The 12 crystals of space group Immm in the table come with their density of states near the Fermi level and density. These are PBE results from the unnamed code.

```
crystal,DOS within 0.2 eV of the Fermi level (states/eV per atom),density (g/cm³)
Zr2TiS6,0.43,4.0
Y2AlSi2,0.48,4.2
NbPS,0.61,5.3
Sr2CuO3,0.12,5.3
NiRu2Si6,0.36,5.5
Zr2NbO6,0.66,6.3
Ti2MoN3,0.47,6.6
V2MoN3,0.85,7.2
NiIr2Si6,0.25,7.6
Zr2MoN3,0.42,7.7
Nb2MoN3,0.58,8.4
Hf2MoN3,0.38,12.1
```

Sorting by density does not bring any clear order into the density of states near the Fermi level. The density increases steadily along Ti2MoN3 6.6 g/cm³, Zr2MoN3 7.7 g/cm³, Hf2MoN3 12.1 g/cm³. Among the entries, 5 contain molybdenum. Their density averages 8.4 g/cm³, while the other crystals average 5.5 g/cm³.

Measured volumes are usually a bit smaller than those from PBE. So densities from PBE are usually a bit too low.